## Crystals of space group Cm that contain sulfur: band gap and mean nearest-neighbour distance

This table summarizes calculated values of band gap and mean nearest-neighbour distance for 7 crystals of space group Cm that contain sulfur. Each value comes from PBE+D3(BJ), as implemented in the unnamed plane-wave code.

| crystal | band gap (eV) | mean nearest-neighbour distance (Å) |
|---|---|---|
| Ga6TeSe2S3 | 0.973 | 2.4306 |
| W3Se2S4 | 0.868 | 2.4334 |
| VW2Se2S4 | 0.000 | 2.3987 |
| In6TeSe2S3 | 0.401 | 2.6172 |
| Mo4Te3Se2S3 | 0.617 | 2.4966 |
| TiSn3SeS7 | 0.348 | 2.5043 |
| Al6TeSe2S3 | 1.242 | 2.4042 |

Of all entries, In6TeSe2S3 shows the largest mean nearest-neighbour distance and VW2Se2S4 the smallest. Knowing the mean nearest-neighbour distance of a crystal in this set says little about its band gap. The series Al6TeSe2S3 2.4042 Å, Ga6TeSe2S3 2.4306 Å, In6TeSe2S3 2.6172 Å shows the mean nearest-neighbour distance rising at every step as one element descends its group. Consider VW2Se2S4 and Al6TeSe2S3: their mean nearest-neighbour distances nearly coincide (2.3987 Å and 2.4042 Å), whereas the band gap is 0.000 eV for the former and 1.242 eV for the latter.